Calculations with PBEsol in GPAW supply the maximum atomic spin moment, extinction coefficient at 589 nm and band gap of 7 crystals of three elements, which the following table sets side by side. One column, the mean atomic mass, stands apart: the formula determines it, not the calculations.

```
crystal	structure	max. spin moment of an atom (μB)	extinction coefficient at 589 nm	mean atomic mass (u)	band gap (eV)
TiFeO3	R-3	3.49	0.9	30.3	0.00
Mn4Al5Co	P4/mmm	2.17	2.7	41.4	0.00
VInO3	R3c	1.74	0.7	42.8	0.00
TiNiO3	R-3	1.52	0.5	30.9	0.80
Ni6PtSn	P4/mmm	0.71	4.0	83.2	0.00
SrVO3	cubic perovskite	0.29	0.1	37.3	0.00
TiAlAg6	Pmm2	0.28	4.6	90.3	0.00
```

The extinction coefficient at 589 nm ranges from 0.1 for SrVO3 up to 4.6 for TiAlAg6. Where the mean atomic mass is higher, the extinction coefficient at 589 nm tends to be higher too. With a mean atomic mass of 37.3 u, SrVO3 outranks TiFeO3 at 30.3 u. Its extinction coefficient at 589 nm, however, comes out lower: 0.1 for SrVO3 against 0.9 for TiFeO3. Among the crystals, 4 contain oxygen. Their mean extinction coefficient at 589 nm is 0.6, against 3.8 for all the others.